Values of formation energy and density of states near the Fermi level obtained for crystals of space group I4/mmm

The following table contains the formation energy and density of states near the Fermi level of 11 crystals of space group I4/mmm. These values were obtained by calculation with PBEsol, run in GPAW. No calculation was needed for the mean atomic mass, which was derived from the formula of each crystal.

| crystal | formation energy (eV/atom) | DOS within 0.2 eV of the Fermi level (states/eV per atom) | mean atomic mass (u) |
|---|---|---|---|
| Zr2NbO6 | -3.1373 | 0.512 | 41 |
| K2PdF4 | -2.0600 | 0.222 | 37 |
| HfV2CN2 | -0.9604 | 0.707 | 53 |
| Ba2Sb | -0.8822 | 0.699 | 132 |
| Ta2Nb2C3 | -0.6351 | 0.392 | 83 |
| ZrAgGe | -0.5671 | 0.285 | 91 |
| KNi2Se2 | -0.5308 | 1.073 | 63 |
| SrSnBi2 | -0.4252 | 0.593 | 156 |
| BaHg2P2 | -0.4136 | 0.366 | 120 |
| V2S5 | -0.3528 | 0.649 | 37 |
| ZnCu2P2 | 0.0677 | 0.312 | 51 |

No clear relation between the density of states near the Fermi level and the mean atomic mass was apparent in this table. Although their density of states near the Fermi level was almost identical, 0.707 states/eV per atom for HfV2CN2 and 0.699 states/eV per atom for Ba2Sb, the two differed clearly in mean atomic mass, with 53 u against 132 u.